For this entry we calculated the change in volume per atom, maximum atomic spin moment and distance to the site's neighbours of 11 cobalt-doped crystals, using r2SCAN as implemented in the unnamed code.

| crystal | crystal structure | defect | change in volume (%) | max. spin moment of an atom (μB) | mean distance to neighbours (Å) |
|---|---|---|---|---|---|
| InCuO2 | R-3m | Co-doped, cell of 28 atoms | −2.83 | 2.9 | 2.061 |
| SrPdAs | P6_3/mmc | Co-doped, cell of 24 atoms | −0.94 | 2.0 | 2.322 |
| BiFeO3 | R3c | Co-doped, cell of 30 atoms | −0.66 | 3.7 | 2.030 |
| CuPd | CsCl type | Co-doped, cell of 32 atoms | −0.62 | 2.1 | 2.534 |
| Rh | fcc | Co-doped, cell of 27 atoms | −0.52 | 2.2 | 2.659 |
| AlFe3 | Fm-3m | Co-doped, cell of 32 atoms | −0.20 | 2.7 | 2.472 |
| ZnAl2O4 | spinel | Co-doped, cell of 28 atoms | 0.13 | 2.5 | 1.953 |
| AlN | zinc blende | Co-doped, cell of 54 atoms | 0.26 | 2.7 | 1.941 |
| BaFeO3 | P6_3/mmc | Co-doped, cell of 30 atoms | 0.48 | 3.8 | 1.913 |
| MgAl2O4 | Cmcm | Co-doped, cell of 70 atoms | 0.53 | 3.0 | 1.994 |
| GeO2 | Pbcn | Co-doped, cell of 24 atoms | 1.07 | 3.2 | 1.938 |

No crystal in the table has a distance to the site's neighbours above that of Co-doped Rh (2.659 Å) or below that of Co-doped BaFeO3 (1.913 Å). If you sort by maximum atomic spin moment, you will see the distance to the site's neighbours fall as the maximum atomic spin moment rises for most of the crystals, though not for every one.

An exception to watch for is Co-doped InCuO2. Its maximum atomic spin moment of 2.9 μB is above the 2.5 μB of Co-doped ZnAl2O4, and still its distance to the site's neighbours (2.061 Å) is larger than that of Co-doped ZnAl2O4 (1.953 Å). The mean distance to the site's neighbours is 1.982 Å among the 6 crystals that contain oxygen and 2.386 Å among the rest.